The table holds calculated maximum atomic spin moment and degree of spin polarisation near the Fermi level for 8 crystals of space group P2/m. All runs used LDA (VWN) in FLEUR. The crystal structures were relaxed beforehand with PBE.

\begin{tabular}{lrr}
\hline
crystal & max. spin moment of an atom (μB) & degree of spin polarisation (\%) \\
\hline
Ni2PdPt & 0.828 & 68 \\
MnFe2CoNi2 & 3.025 & 44 \\
MnCu5 & 3.233 & 34 \\
Fe2CoCu & 2.467 & 49 \\
MnNi2Pt & 3.306 & 29 \\
CoNi2Pt & 1.752 & 71 \\
FeNi2Pt & 2.810 & 65 \\
Ni5Pt & 0.718 & 73 \\
\hline
\end{tabular}

Of all entries, Ni5Pt shows the highest degree of spin polarisation near the Fermi level, 73 %. At the other end is MnNi2Pt, with 29 %. On the whole, a higher degree of spin polarisation near the Fermi level mostly comes with a smaller maximum atomic spin moment here. I note an exception in CoNi2Pt and Ni2PdPt. The degree of spin polarisation near the Fermi level is 71 % for CoNi2Pt and 68 % for Ni2PdPt, and the maximum atomic spin moment is 1.752 μB and 0.828 μB, so the maximum atomic spin moment of CoNi2Pt is larger.